**Computed formation energy, density of states near the Fermi level and Fermi velocity for a set of crystals that contain rhodium**

The formation energy, density of states near the Fermi level and Fermi velocity given here for 13 crystals that contain rhodium were obtained by calculation, with PBE as the method and SIESTA as the code. The mean atomic mass listed here is derived from the formula, not computed by the workflow.

| crystal | structure | formation energy (eV/atom) | mean atomic mass (u) | DOS within 0.2 eV of the Fermi level (states/eV per atom) | mean Fermi velocity (×10⁵ m/s) |
|---|---|---|---|---|---|
| CoAu2Rh | C2/m | 0.2884 | 139 | 1.3 | 2.71 |
| Co3Rh | Cmmm | 0.0700 | 70 | 1.3 | 2.84 |
| CoNi2Rh | C2/m | 0.0344 | 70 | 1.2 | 2.87 |
| NiPt2Rh | P3m1 | 0.0373 | 138 | 1.7 | 2.88 |
| Pt2Rh | Immm | −0.0078 | 164 | 2.0 | 3.39 |
| TaCoRhRu | Pmmm | −0.3169 | 111 | 1.0 | 3.64 |
| KInRh | half-Heusler | 0.3146 | 86 | 0.6 | 4.35 |
| RhRu3 | P-6m2 | −0.0069 | 102 | 0.9 | 5.24 |
| RhRu | R-3m | 0.0524 | 102 | 1.1 | 5.92 |
| Al2CuRh | P4/mmm | −0.6232 | 55 | 0.3 | 7.03 |
| Al3Rh | P4/mmm | −0.4879 | 46 | 0.4 | 7.20 |
| RhGe | zinc blende | 0.0799 | 88 | 0.4 | 7.92 |
| Rh2P | antifluorite | −0.7327 | 79 | 0.3 | 8.34 |

Across the table, crystals with a higher density of states near the Fermi level mostly have a lower Fermi velocity, although the link is not strict. One exception is Pt2Rh compared with CoAu2Rh. Although the density of states near the Fermi level of Pt2Rh is higher, at 2.0 states/eV per atom against 1.3 states/eV per atom, its Fermi velocity of 3.39 ×10⁵ m/s is higher than the 2.71 ×10⁵ m/s of CoAu2Rh.